The table below lists the minimum direct gap, ionisation energy and electron affinity of 7 films that contain tellurium, as calculated with PBE in CP2K. The crystal structures had been relaxed beforehand with another method, PBEsol.

| crystal | crystal structure | film | minimum direct gap (eV) | ionisation energy (eV) | electron affinity (eV) |
|---|---|---|---|---|---|
| Cd2TeSe(11-20) | P3m1 | 6.7 Å | 1.840 | 5.40 | 3.555 |
| Zn5Te3Se2(11-20) | R3m | 4.2 Å | 2.417 | 5.44 | 3.023 |
| Ge2TeSe(11-20) | R3m | 6.1 Å | 0.758 | 4.89 | 4.381 |
| Zn2TeSe(100) | Pmn2_1 | 6.2 Å | 2.283 | 5.52 | 3.279 |
| Hg5TeSe2S2(100) | Imm2 | 4.3 Å | 0.919 | 5.11 | 4.196 |
| CdPb3Te4(11-20) | R-3m | 4.5 Å | 1.204 | 4.48 | 3.405 |
| Cd2SnTeSe2(11-20) | P3m1 | 4.2 Å | 2.095 | 5.35 | 3.340 |

By and large, the electron affinity falls as the minimum direct gap rises in this table, so that a larger minimum direct gap usually means a smaller electron affinity. An exception is Cd2TeSe(11-20): its minimum direct gap is larger than that of CdPb3Te4(11-20) (1.840 eV against 1.204 eV), yet its electron affinity is larger (3.555 eV against 3.405 eV). Of all the crystals listed, Zn5Te3Se2(11-20) has the largest minimum direct gap (2.417 eV) and Ge2TeSe(11-20) the smallest (0.758 eV).